## Crystals that contain niobium and their calculated formation energy, mean nearest-neighbour distance and density

Below are calculated values of the formation energy, mean nearest-neighbour distance and density for 8 crystals that contain niobium, obtained with PBEsol in the unnamed plane-wave code.

```json
[
  {"crystal": "Nb7V (I4/mmm)", "formation energy (eV/atom)": 0.0241, "mean nearest-neighbour distance (Å)": 2.7891, "density (g/cm³)": 8.6},
  {"crystal": "TaNb3C4 (Pmm2)", "formation energy (eV/atom)": -0.5751, "mean nearest-neighbour distance (Å)": 2.2098, "density (g/cm³)": 9.4},
  {"crystal": "Nb3C2 (P-3m1)", "formation energy (eV/atom)": -0.5758, "mean nearest-neighbour distance (Å)": 2.1609, "density (g/cm³)": 7.9},
  {"crystal": "Zr2Ta3NbN6 (P-6m2)", "formation energy (eV/atom)": -1.4621, "mean nearest-neighbour distance (Å)": 2.1976, "density (g/cm³)": 11.5},
  {"crystal": "NbW3O8 (Cm)", "formation energy (eV/atom)": -2.0134, "mean nearest-neighbour distance (Å)": 1.9357, "density (g/cm³)": 8.7},
  {"crystal": "ScNbPb2O6 (Amm2)", "formation energy (eV/atom)": -2.3502, "mean nearest-neighbour distance (Å)": 2.0296, "density (g/cm³)": 7.9},
  {"crystal": "ZrNbO4 (P4/mmm)", "formation energy (eV/atom)": -2.9265, "mean nearest-neighbour distance (Å)": 2.1568, "density (g/cm³)": 6.6},
  {"crystal": "Zr4NbO10 (Immm)", "formation energy (eV/atom)": -3.2486, "mean nearest-neighbour distance (Å)": 2.1717, "density (g/cm³)": 6.4}
]
```

On the whole, crystals with a higher formation energy also tend to have a higher density, although the trend is not without exceptions. A counterexample is Nb7V, whose formation energy (0.0241 eV/atom) is higher than that of Zr2Ta3NbN6 (-1.4621 eV/atom) but whose density (8.6 g/cm³) is lower than the value for Zr2Ta3NbN6 (11.5 g/cm³). The 4 crystals that contain oxygen have a mean density of 7.4 g/cm³, compared with 9.3 g/cm³ for the others.